### Table of crystals of two elements with density of states near the Fermi level, density and maximum zone-centre phonon frequency without LO shift

We calculated the density of states near the Fermi level, density and maximum zone-centre phonon frequency without LO shift of 11 crystals of two elements. The method was PBE+D3(BJ). The calculations ran in CP2K. The column with the mean atomic mass needs no calculation. The formula determines it.

| crystal | DOS within 0.2 eV of the Fermi level (states/eV per atom) | mean atomic mass (u) | density (g/cm³) | max. phonon at Γ, no LO shift (cm⁻¹) |
|---|---|---|---|---|
| LiAl (Fd-3m) | 0.2 | 17.0 | 1.85 | 396 |
| CaTl (CsCl type) | 0.5 | 122.2 | 7.21 | 138 |
| LaB6 (Pm-3m) | 0.1 | 29.1 | 4.81 | 1287 |
| Ag2Bi3 (P-3m1) | 0.4 | 168.5 | 10.32 | 109 |
| CuSe (P4/nmm) | 0.7 | 71.3 | 6.45 | 218 |
| AgTe (zinc blende) | 0.8 | 117.7 | 6.33 | 152 |
| In3Ag2 (P-3m1) | 0.4 | 112.0 | 8.10 | 136 |
| In2Se (I4/mmm) | 0.2 | 102.9 | 5.40 | 98 |
| HgBr (I4_1/amd) | 0.7 | 140.2 | 7.67 | 131 |
| Si3C (R3m) | 0.2 | 24.1 | 2.81 | 724 |
| LaB2 (I4/mmm) | 0.5 | 53.5 | 4.78 | 1091 |

The highest maximum zone-centre phonon frequency without LO shift in the table belongs to LaB6, at 1287 cm⁻¹. The lowest belongs to In2Se, at 98 cm⁻¹. Compare the maximum zone-centre phonon frequency without LO shift with the mean atomic mass. Where the maximum zone-centre phonon frequency without LO shift is higher, the mean atomic mass tends to be lower. An exception is CaTl. Its maximum zone-centre phonon frequency without LO shift of 138 cm⁻¹ is higher than the 98 cm⁻¹ of In2Se. Its mean atomic mass of 122.2 u is higher than the 102.9 u of In2Se. Group the crystals by whether they contain silver. There are 3 that do, with a mean maximum zone-centre phonon frequency without LO shift of 132 cm⁻¹. The others have a mean maximum zone-centre phonon frequency without LO shift of 510 cm⁻¹.